The density, mean nearest-neighbour distance and shear modulus given here for 17 crystals that contain silver came from PBE calculations run in VASP. PBE usually gives volumes slightly larger than measured, and so densities slightly too low.

\begin{tabular}{lrrr}
\hline
crystal & density (g/cm³) & mean nearest-neighbour distance (Å) & shear modulus (GPa) \\
\hline
KTa2AgO6 (P4/mmm) & 7.780 & 2.17 & 95 \\
TiCu2Ag (Heusler) & 8.121 & 2.66 & 38 \\
Al2AgPd (Heusler) & 7.233 & 2.71 & 35 \\
Al2CuAg (Imm2) & 6.088 & 2.66 & 35 \\
SrAgN (P4\_2/mmc) & 5.740 & 2.28 & 34 \\
Sc2AgAu (Heusler) & 8.210 & 2.96 & 33 \\
MgSc3Ag4 (Im-3m) & 6.137 & 2.96 & 28 \\
Li2TlAg (Heusler) & 7.493 & 2.86 & 16 \\
NaLi4Ag3Se4 (P-43m) & 4.551 & 2.72 & 15 \\
BaGaAgF6 (P312) & 4.450 & 2.08 & 15 \\
CsAgF2 (P4/mmm) & 5.137 & 2.79 & 11 \\
Cu3AgO2 (R-3m) & 6.204 & 1.92 & 9 \\
Cs2AgAsCl6 (Fm-3m) & 3.728 & 2.80 & 9 \\
AgBr (rock salt) & 6.267 & 2.92 & 9 \\
Ag2S (Cmcm) & 6.082 & 2.44 & 8 \\
Li3Ag (Fm-3m) & 3.191 & 2.79 & 8 \\
Cu3AgCl4 (P-43m) & 4.213 & 2.39 & 8 \\
\hline
\end{tabular}

Where the shear modulus was higher, the density was mostly higher too. An example that did not follow was SrAgN against AgBr. The shear modulus was 34 GPa for SrAgN and 9 GPa for AgBr, yet the density of SrAgN (5.740 g/cm³) was lower than that of AgBr (6.267 g/cm³). Al2CuAg compared with Li2TlAg is an exception too. Although the shear modulus of Al2CuAg is higher (35 GPa against 16 GPa), its density is lower: 6.088 g/cm³ against 7.493 g/cm³.